## Heat capacity at 300 K, mean nearest-neighbour distance and Debye temperature of crystals of space group P-43m, calculated values

This entry collects the heat capacity at 300 K, mean nearest-neighbour distance and Debye temperature of 14 crystals of space group P-43m. The values are results of PET-OMAD-S calculations performed with UPET.

<table>
<tr><th>crystal</th><th>isobaric heat capacity at 300 K (J/(K·mol of atoms))</th><th>mean nearest-neighbour distance (Å)</th><th>elastic Debye temperature (K)</th></tr>
<tr><td>Ga4As3N</td><td>22.56</td><td>2.20</td><td>353.5</td></tr>
<tr><td>Zn4Te3Se</td><td>24.10</td><td>2.53</td><td>229.0</td></tr>
<tr><td>Al3Ga5Au4</td><td>24.20</td><td>2.61</td><td>176.2</td></tr>
<tr><td>Hf4Ni4Ge3Sn</td><td>23.68</td><td>2.52</td><td>341.9</td></tr>
<tr><td>In3BAs4</td><td>22.90</td><td>2.33</td><td>274.1</td></tr>
<tr><td>AlGa3P4</td><td>21.69</td><td>2.36</td><td>421.0</td></tr>
<tr><td>Al4As3P</td><td>21.85</td><td>2.41</td><td>390.6</td></tr>
<tr><td>SiC7</td><td>9.55</td><td>1.62</td><td>1641.5</td></tr>
<tr><td>Mg3ZnS4</td><td>22.19</td><td>2.38</td><td>333.3</td></tr>
<tr><td>MgZn3Te4</td><td>23.97</td><td>2.66</td><td>210.6</td></tr>
<tr><td>Zr3TiNi4Sn4</td><td>23.69</td><td>2.59</td><td>375.1</td></tr>
<tr><td>Sc4Ni3PdSb4</td><td>23.76</td><td>2.63</td><td>356.4</td></tr>
<tr><td>Zn3HgTe4</td><td>24.31</td><td>2.66</td><td>189.9</td></tr>
<tr><td>SiSn3C4</td><td>17.65</td><td>2.02</td><td>510.2</td></tr>
</table>

As a rule, the heat capacity at 300 K and the mean nearest-neighbour distance rise together in this table, although individual crystals may depart from this. Compare In3BAs4 and Al4As3P: the heat capacity at 300 K is higher for In3BAs4 (22.90 J/(K·mol of atoms) against 21.85 J/(K·mol of atoms)), whereas the mean nearest-neighbour distance of In3BAs4 is smaller (2.33 Å against 2.41 Å). This does not follow the tendency. Ga4As3N and AlGa3P4 also run counter to the general trend: with 22.56 J/(K·mol of atoms) against 21.69 J/(K·mol of atoms), Ga4As3N has the higher heat capacity at 300 K, while its mean nearest-neighbour distance (2.20 Å) is smaller than that of AlGa3P4 (2.36 Å).